## Table of maximum atomic spin moment and degree of spin polarisation near the Fermi level for crystals of three elements

Below are 8 crystals of three elements with their maximum atomic spin moment and degree of spin polarisation near the Fermi level. The values come from calculations with r2SCAN+rVV10, run in VASP 6.6.1. The structures were relaxed with PBE before these calculations. The mean atomic mass is not a calculated result. It follows from the formula.

```
crystal	structure	mean atomic mass (u)	max. spin moment of an atom (μB)	degree of spin polarisation (%)
Cr2BiP	P-6m2	86.0	3.4	12.65
Cr2SbP	P-6m2	64.2	3.2	16.03
Cr2AsP	P-6m2	52.5	2.9	41.52
Co2NiRu	Pmm2	69.4	2.0	26.95
CoCu2Ag	P4/mmm	73.5	1.9	44.00
CaRuO3	I4/mcm	37.8	1.5	96.87
Co6WMo	P-6m2	79.2	0.8	21.39
HfCoSi	half-Heusler	88.5	0.7	73.55
```

Where the maximum atomic spin moment is larger, the degree of spin polarisation near the Fermi level is mostly lower. Not every pair fits. For Cr2AsP the maximum atomic spin moment is 2.9 μB, for Co6WMo it is 0.8 μB, so Cr2AsP has the larger maximum atomic spin moment. Its degree of spin polarisation near the Fermi level, 41.52 %, is still higher than that of Co6WMo, 21.39 %. At 96.87 %, the degree of spin polarisation near the Fermi level of CaRuO3 is the highest here. The degree of spin polarisation near the Fermi level of Cr2BiP, 12.65 %, is the lowest.